**Bulk moduli of crystals that contain antimony**

The following table contains calculated values of the bulk moduli for 13 crystals that contain antimony. The calculations were carried out in VASP with r2SCAN. The mean atomic mass is included for reference. It is obtained from the formula, not from the calculations.

| crystal | bulk modulus (GPa) | mean atomic mass (u) |
|---|---|---|
| NaSbO3 (cubic perovskite) | 183.9 | 38.55 |
| Ga4SbN3 (P6_3mc) | 117.4 | 55.33 |
| Cs2NbSbO6 (Fm-3m) | 166.2 | 57.65 |
| Al2SbAs (P4/mmm) | 75.9 | 62.66 |
| MgNi2Sb (Heusler) | 129.0 | 65.86 |
| Al3GaSb2As2 (Pm) | 63.8 | 68.00 |
| SbO (Pm-3m) | 118.4 | 68.88 |
| AlGaSbAs (I2_12_12_1) | 63.3 | 73.35 |
| AlSb (Pa-3) | 54.5 | 74.37 |
| In4SbAsP2 (Pmm2) | 58.3 | 89.74 |
| In3SbAsP (Cm) | 55.2 | 95.35 |
| InAlSb2 (I-42d) | 50.1 | 96.33 |
| AlGa2In3Sb6 (P31m) | 47.2 | 103.45 |

The lowest bulk modulus is obtained for AlGa2In3Sb6, with 47.2 GPa, and the highest for NaSbO3, with 183.9 GPa. A higher mean atomic mass tends to go with a lower bulk modulus in this table.

An exception is found in MgNi2Sb and Ga4SbN3: MgNi2Sb has the higher mean atomic mass of the two (65.86 u against 55.33 u), yet its bulk modulus is higher than that of Ga4SbN3 (129.0 GPa against 117.4 GPa). For the 3 crystals that contain oxygen, the mean bulk modulus is 156.2 GPa. For the remaining crystals it is 71.5 GPa.